Table of density of states near the Fermi level, surface energy, work function and mean nearest-neighbour distance for films that contain platinum

The table lists the density of states near the Fermi level, surface energy, work function and mean nearest-neighbour distance of 6 films that contain platinum, calculated with LDA in Quantum ESPRESSO.

```
crystal         crystal structure    film  DOS within 0.2 eV of the Fermi level (states/eV per atom)  surface energy (J/m²)  work function (eV)  mean nearest-neighbour distance (Å)
Ni6Pt(100)                   C2/m  14.9 Å                                                        1.7                    3.0                 5.1                                 2.41
Pd2Pt4Ge3(010)               Amm2  17.4 Å                                                        0.3                    1.7                 5.3                                 2.46
Pt2SiGe(100)               Pmn2_1   5.4 Å                                                        0.4                    1.7                 5.1                                 2.39
CuPt(10-11)                  R-3m   4.6 Å                                                        0.8                    2.2                 5.8                                 2.44
PtIrGe2(010)               Pmn2_1  11.0 Å                                                        0.5                    2.3                 5.1                                 2.45
ZnPt3(111)             Cu3Au type   6.7 Å                                                        1.0                    1.9                 5.6                                 2.68
```

Crystals with a higher surface energy mostly have a higher density of states near the Fermi level as well. PtIrGe2(010) and ZnPt3(111) run counter to this tendency. The surface energy of PtIrGe2(010) (2.3 J/m²) exceeds that of ZnPt3(111) (1.9 J/m²), whereas the density of states near the Fermi level of PtIrGe2(010) (0.5 states/eV per atom) is lower than that of ZnPt3(111) (1.0 states/eV per atom). Averaged over the 3 crystals that contain germanium, the density of states near the Fermi level is 0.4 states/eV per atom. For the rest it is 1.2 states/eV per atom.